# The density of states near the Fermi level and work function of films with (100) faces that contain silicon

In the following table you will find 14 films with (100) faces that contain silicon together with their density of states near the Fermi level and work function. All of these numbers were calculated with LDA in CP2K. For the structures themselves I relied on a prior relaxation with PBEsol.

| crystal | crystal structure | film | DOS within 0.2 eV of the Fermi level (states/eV per atom) | work function (eV) |
|---|---|---|---|---|
| TiNiSi(100) | Pnma | 6.1 Å | 0.8 | 4.695 |
| TiCoSi(100) | Pnma | 9.1 Å | 0.8 | 4.938 |
| TiCoNiSi2(100) | I-4m2 | 7.1 Å | 0.9 | 4.624 |
| TiSi2(100) | Fddd | 3.6 Å | 0.7 | 4.113 |
| TiVSi2Ge2(100) | C2 | 4.2 Å | 0.6 | 4.638 |
| Zr2Si(100) | I4/mcm | 6.6 Å | 0.9 | 3.048 |
| Si5Ge3C2(100) | Imm2 | 7.0 Å | 0.2 | 4.687 |
| CoNi2Si6(100) | Immm | 7.6 Å | 0.3 | 5.091 |
| ZrNiSi2(100) | Pmn2_1 | 5.8 Å | 0.6 | 4.400 |
| ZrCo2Si2(100) | I4/mmm | 7.4 Å | 1.0 | 4.749 |
| VCo2MoSi2(100) | Pmn2_1 | 5.3 Å | 1.2 | 5.040 |
| ZrCoNiSi2(100) | I-4m2 | 3.7 Å | 0.7 | 4.572 |
| Si9C(100) | Imm2 | 7.3 Å | 0.3 | 4.924 |
| TiNiSi2(100) | Pmn2_1 | 3.8 Å | 0.6 | 4.704 |

If I sort the crystals by density of states near the Fermi level, the work functions show no clear pattern along the list. Averaged over the 4 crystals that contain zirconium, the work function is 4.192 eV, compared with 4.745 eV for the remaining crystals. Of all the crystals here, CoNi2Si6(100) has the largest work function (5.091 eV), while Zr2Si(100) has the smallest (3.048 eV).